Calculated elastic constant C11, shear modulus, minimum optical phonon frequency and maximum zone-centre phonon frequency without LO shift of crystals that contain cobalt

Here we consider 9 crystals that contain cobalt and report their elastic constant C11, shear modulus, minimum optical phonon frequency and maximum zone-centre phonon frequency without LO shift, which were calculated at the MEAM level with LAMMPS.

<table>
<tr><th>crystal</th><th>C11 (GPa)</th><th>shear modulus (GPa)</th><th>min. optical phonon at Γ (cm⁻¹)</th><th>max. phonon at Γ, no LO shift (cm⁻¹)</th></tr>
<tr><td>Fe3Co2Ni (P4/mmm)</td><td>228.4</td><td>65.8</td><td>149.20</td><td>282.5</td></tr>
<tr><td>CrFe2Co2Ni7 (P-4m2)</td><td>270.3</td><td>82.3</td><td>97.84</td><td>298.8</td></tr>
<tr><td>MnCo3 (P-6m2)</td><td>291.6</td><td>70.4</td><td>96.11</td><td>263.6</td></tr>
<tr><td>MnCo3 (R-3m)</td><td>308.3</td><td>42.9</td><td>22.91</td><td>261.1</td></tr>
<tr><td>Fe2Co7Ni (P3m1)</td><td>312.7</td><td>83.0</td><td>45.93</td><td>297.2</td></tr>
<tr><td>CrCo3 (R-3m)</td><td>316.2</td><td>65.5</td><td>63.59</td><td>249.3</td></tr>
<tr><td>Co2Ni (I4/mmm)</td><td>333.4</td><td>87.9</td><td>194.19</td><td>279.8</td></tr>
<tr><td>CoNi3 (R-3m)</td><td>343.6</td><td>92.9</td><td>111.13</td><td>307.6</td></tr>
<tr><td>CoNi2 (CdI2 type)</td><td>346.2</td><td>92.7</td><td>141.49</td><td>278.2</td></tr>
</table>

In most cases, a crystal with a higher maximum zone-centre phonon frequency without LO shift than another also has a higher shear modulus. Among the departures from this tendency is CrFe2Co2Ni7. Its maximum zone-centre phonon frequency without LO shift of 298.8 cm⁻¹ exceeds the 278.2 cm⁻¹ of CoNi2, whereas its shear modulus (82.3 GPa) is lower than the 92.7 GPa found for CoNi2.